# Results for single layers: minimum direct gap and ionisation energy

The table lists the minimum direct gap and ionisation energy of 9 single layers, calculated with LDA in SIESTA. The structures used here are those obtained by relaxation with PBEsol.

| crystal | minimum direct gap (eV) | ionisation energy (eV) |
|---|---|---|
| Sb2As2Te5S | 0.5 | 4.7 |
| ScBiTe3 | 0.6 | 4.7 |
| Sb2Te3 | 0.8 | 5.0 |
| Sb2Se3 | 0.9 | 5.4 |
| Bi2Sb2Te5S | 1.0 | 5.2 |
| Hf2Sn2Se5S3 | 1.2 | 6.3 |
| Sb2S3 | 1.2 | 5.5 |
| GaTe | 1.5 | 5.1 |
| WMoSe2S2 | 1.8 | 5.9 |

WMoSe2S2 shows the largest minimum direct gap of the set, 1.8 eV, and Sb2As2Te5S the smallest, 0.5 eV. Crystals with a larger minimum direct gap tend to have a higher ionisation energy as well. An exception is GaTe. With a larger minimum direct gap than Sb2Se3 (1.5 eV and 0.9 eV), it has the lower ionisation energy (5.1 eV and 5.4 eV). Crystals that contain tellurium, 5 in number, show a mean minimum direct gap of 0.9 eV, while the others show 1.3 eV.